### Change in volume per atom and substitution energy of carbon-doped crystals

The table lists the change in volume per atom and substitution energy of 7 carbon-doped crystals, calculated with PET-OMat-S in UPET.

| crystal | crystal structure | defect | change in volume (%) | substitution energy (eV) |
|---|---|---|---|---|
| GaAlN2 | Cm | C-doped, cell of 24 atoms | 1.52 | 4.130 |
| YScInN3 | Cm | C-doped, cell of 24 atoms | 0.99 | 3.348 |
| GeS | R3m | C-doped, −3% biaxial strain in the (0001) plane, cell of 32 atoms | -0.18 | 3.401 |
| InPt5Si | P4/mmm | C-doped, cell of 28 atoms | -0.67 | 4.750 |
| NiSi | P2_13 | C-doped, cell of 32 atoms | -1.28 | 3.580 |
| ZnS | P6_3mc | C-doped, cell of 32 atoms | -2.24 | 5.804 |
| Al3GaSb2P2 | P-4m2 | C-doped, cell of 32 atoms | -3.45 | 2.056 |

In this table, the substitution energy and the change in volume per atom show no clear relation. C-doped GaAlN2 shows the largest change in volume per atom, 1.52 %. At the other end, C-doped Al3GaSb2P2 has the smallest change in volume per atom, -3.45 %.